### Calculated minimum direct gaps of crystals that contain phosphorus

The data cover 10 crystals that contain phosphorus. Their minimum direct gaps were computed in GPAW at the PBE level. These calculations start from structures relaxed with r2SCAN. No calculation was needed for the mean atomic mass. The formula determines it.

| crystal | structure | minimum direct gap (eV) | mean atomic mass (u) |
|---|---|---|---|
| Ba2PCl | R-3m | 1.2 | 85 |
| InP | wurtzite | 0.7 | 73 |
| AlIn2AsP2 | P3m1 | 0.7 | 66 |
| Ga2AsP | Cm | 1.1 | 61 |
| AlInP2 | Pmn2_1 | 1.5 | 51 |
| SiGeP2O | P2_1 | 1.6 | 36 |
| TiP2S6 | Fdd2 | 1.4 | 34 |
| P2S5 | Fdd2 | 1.6 | 32 |
| AlP | zinc blende | 3.3 | 29 |
| BPO4 | P3_121 | 7.7 | 18 |

In most cases, the crystal with the higher mean atomic mass has the smaller minimum direct gap. Some pairs break this pattern. Ba2PCl and AlIn2AsP2 go against this tendency. Ba2PCl has the higher mean atomic mass of the two (85 u against 66 u). Yet its minimum direct gap is larger (1.2 eV against 0.7 eV).